The volume per atom, Fermi velocity and density of states near the Fermi level below are computed values. We got them with rSCAN in GPAW, for 7 crystals that contain copper.

```
crystal,structure,volume per atom (Å³),mean Fermi velocity (×10⁵ m/s),DOS within 0.2 eV of the Fermi level (states/eV per atom)
HfInCu2,Heusler,16.005,7.7,0.30
CuO,rock salt,9.261,4.7,0.72
LaCu2,P6/mmm,20.655,5.6,0.60
AlCuPt,half-Heusler,15.568,9.6,0.38
Cu2Ge,antifluorite,14.852,10.8,0.37
Cu2Mo,P6/mmm,12.800,3.0,0.87
CuSe,rock salt,16.674,8.3,0.51
```

Which crystal has the highest density of states near the Fermi level? That's Cu2Mo, at 0.87 states/eV per atom. The lowest belongs to HfInCu2, at 0.30 states/eV per atom. The density of states near the Fermi level and the Fermi velocity mostly pull in opposite directions. The crystals with the higher density of states near the Fermi level tend to have the lower Fermi velocity. But look at AlCuPt and HfInCu2. AlCuPt has the higher density of states near the Fermi level, 0.38 states/eV per atom against 0.30 states/eV per atom. Yet its Fermi velocity is higher: 9.6 ×10⁵ m/s against 7.7 ×10⁵ m/s.